Calculations with PBEsol in the unnamed code gave the minimum direct gap, volume per atom and density of 7 crystals that contain germanium. The table shows the results. The mean atomic mass is not a calculated result. It follows from the formula.

```json
[
  {"crystal": "Si3GeO8", "structure": "C2/m", "minimum direct gap (eV)": 3.86, "volume per atom (Å³)": 8.227, "mean atomic mass (u)": 23.74, "density (g/cm³)": 4.8},
  {"crystal": "TiGeO4", "structure": "Pmn2_1", "minimum direct gap (eV)": 1.65, "volume per atom (Å³)": 9.891, "mean atomic mass (u)": 30.75, "density (g/cm³)": 5.2},
  {"crystal": "ZrGe3O8", "structure": "Cmmm", "minimum direct gap (eV)": 1.86, "volume per atom (Å³)": 10.274, "mean atomic mass (u)": 36.43, "density (g/cm³)": 5.9},
  {"crystal": "Zr2TiGeO8", "structure": "I-4", "minimum direct gap (eV)": 3.47, "volume per atom (Å³)": 10.502, "mean atomic mass (u)": 35.91, "density (g/cm³)": 5.7},
  {"crystal": "Ca2Ge3O8", "structure": "C2/m", "minimum direct gap (eV)": 3.50, "volume per atom (Å³)": 11.647, "mean atomic mass (u)": 32.77, "density (g/cm³)": 4.7},
  {"crystal": "SrTiGeO5", "structure": "P2_1/c", "minimum direct gap (eV)": 3.04, "volume per atom (Å³)": 12.705, "mean atomic mass (u)": 36.01, "density (g/cm³)": 4.7},
  {"crystal": "Si5Ge3", "structure": "Pmm2", "minimum direct gap (eV)": 0.48, "volume per atom (Å³)": 20.960, "mean atomic mass (u)": 44.79, "density (g/cm³)": 3.5}
]
```

The volume per atom ranges from 8.227 Å³ for Si3GeO8 to 20.960 Å³ for Si5Ge3. The volume per atom and the mean atomic mass tend to rise together. A larger volume per atom usually goes with a higher mean atomic mass. An exception is Ca2Ge3O8. Its volume per atom of 11.647 Å³ is larger than the 10.274 Å³ of ZrGe3O8. Its mean atomic mass of 32.77 u is lower than the 36.43 u of ZrGe3O8.